Table of crystals of space group Fm-3m with maximum atomic spin moment, degree of spin polarisation near the Fermi level and density of states near the Fermi level

The following table holds maximum atomic spin moment, degree of spin polarisation near the Fermi level and density of states near the Fermi level of 9 crystals of space group Fm-3m, as computed with WC in GPAW. Before these calculations, another method, PBEsol, relaxes the crystal structures. The mean atomic mass follows from the formula of each crystal and is no output of the calculations.

| crystal | max. spin moment of an atom (μB) | degree of spin polarisation (%) | mean atomic mass (u) | DOS within 0.2 eV of the Fermi level (states/eV per atom) |
|---|---|---|---|---|
| Sr2CuWO6 | 0.6 | 92.9 | 51.9 | 0.192 |
| Sr2CoWO6 | 2.6 | 94.7 | 51.4 | 0.432 |
| Ba2RuSnO6 | 1.4 | 90.3 | 59.0 | 0.451 |
| Cs2NaMnF6 | 3.6 | 100.0 | 45.8 | 0.494 |
| Fe3Rh | 2.7 | 4.5 | 67.6 | 0.720 |
| GaFe3 | 2.3 | 32.6 | 59.3 | 0.826 |
| Fe3Sn | 2.5 | 31.6 | 71.6 | 0.852 |
| AlFe3 | 2.3 | 26.0 | 48.6 | 0.899 |
| Fe3Si | 2.4 | 22.0 | 48.9 | 0.903 |

The degree of spin polarisation near the Fermi level is highest for Cs2NaMnF6 (100.0 %) and lowest for Fe3Rh (4.5 %). We see a general tendency for a higher density of states near the Fermi level to go with a lower degree of spin polarisation near the Fermi level. Compare Cs2NaMnF6 with Sr2CuWO6: the density of states near the Fermi level of Cs2NaMnF6 is higher (0.494 states/eV per atom against 0.192 states/eV per atom), and still its degree of spin polarisation near the Fermi level is higher, at 100.0 % against 92.9 %. Mean degree of spin polarisation near the Fermi level: 23.3 % for the 5 crystals that contain iron, 94.5 % for all others.